Calculations with LAK in VASP 6.6.1 gave the ionisation energy, minimum direct gap and electron affinity of the 14 films that contain lithium in this table. The geometries come from an earlier relaxation with another method, PBEsol.

| crystal | crystal structure | film | ionisation energy (eV) | minimum direct gap (eV) | electron affinity (eV) |
|---|---|---|---|---|---|
| LiAlO2(001) | P4_12_12 | 6.3 Å | 6.721 | 4.409 | 2.3 |
| Li4NF(001) | I4_1/a | 4.9 Å | 2.642 | 0.823 | 1.8 |
| Li4PCl(11-20) | R-3m | 10.5 Å | 4.259 | 1.663 | 2.6 |
| LiCuO2(100) | C2/m | 12.5 Å | 6.429 | 1.131 | 5.7 |
| LiCl(001) | rock salt | 7.7 Å | 7.487 | 6.768 | 0.8 |
| Li3ICl2(110) | I4/mmm | 13.7 Å | 6.463 | 5.601 | 1.1 |
| LiH(110) | rock salt | 9.9 Å | 4.594 | 3.784 | 0.9 |
| LiCoO2(11-20) | R-3m | 7.0 Å | 4.768 | 0.447 | 4.4 |
| LiAg2BrCl2(11-20) | P3m1 | 7.7 Å | 6.524 | 2.896 | 3.7 |
| LiI(001) | rock salt | 5.9 Å | 6.403 | 5.248 | 1.3 |
| LiNbO3(001) | C2/c | 19.6 Å | 6.569 | 3.040 | 3.5 |
| LiInTe2(11-20) | P3m1 | 9.0 Å | 5.782 | 1.657 | 4.1 |
| LiGaO2(100) | Pna2_1 | 13.5 Å | 6.007 | 2.576 | 3.4 |
| Li2ZrF6(10-10) | P-31m | 8.6 Å | 9.371 | 7.581 | 1.8 |

As a tendency, the minimum direct gap is smaller where the electron affinity is larger. The tendency does not hold for LiAg2BrCl2(11-20) against Li4NF(001). With an electron affinity of 3.7 eV against 1.8 eV, LiAg2BrCl2(11-20) still has a minimum direct gap of 2.896 eV, which is larger than the 0.823 eV of Li4NF(001).

The largest electron affinity belongs to LiCuO2(100), at 5.7 eV, and the smallest electron affinity to LiCl(001), at 0.8 eV. Averaged over the 5 crystals that contain oxygen, the electron affinity is 3.9 eV, against 2.0 eV for the others.